Listed below are 9 point defects in crystals that contain arsenic together with their change in volume per atom and distance to the site's neighbours, as calculated with PBEsol using GPAW 26.7.0.

| crystal | crystal structure | defect | change in volume (%) | mean distance to neighbours (Å) |
|---|---|---|---|---|
| LiCoAs | P4/nmm | 25% Ga | 1.06 | 2.6627 |
| InAs | zinc blende | 12.5% Pb | 2.88 | 2.7507 |
| GaIn2SbAs2 | P3m1 | 12.5% Sn | 1.23 | 2.6665 |
| GaAs | I-4m2 | S-doped, −3% biaxial strain in the (001) plane, cell of 32 atoms | 0.50 | 2.4437 |
| Ga2CuAsS2 | I-4m2 | In-doped, cell of 30 atoms | 1.44 | 2.5330 |
| Ga3Sb2As | Pm | Ge-doped, cell of 24 atoms | 1.03 | 2.6647 |
| Al6As5P | P3m1 | Pb-doped, cell of 36 atoms | 2.18 | 2.7466 |
| In8Sb3As2P3 | Pm | 12.5% Pb | 2.44 | 2.8301 |
| In2AsP | P-4m2 | 25% Cd | -1.00 | 2.5714 |

Of all entries, In8Sb3As2P3 with 12.5% Pb shows the largest distance to the site's neighbours and S-doped GaAs the smallest, with values of 2.8301 Å and 2.4437 Å. The distance to the site's neighbours and the change in volume per atom tend to rise together: where the distance to the site's neighbours is larger, the change in volume per atom is mostly larger too. One counterexample is Ge-doped Ga3Sb2As, whose distance to the site's neighbours of 2.6647 Å is larger than that of In-doped Ga2CuAsS2 (2.5330 Å). Its change in volume per atom of 1.03 % is nevertheless smaller than the 1.44 % found for In-doped Ga2CuAsS2.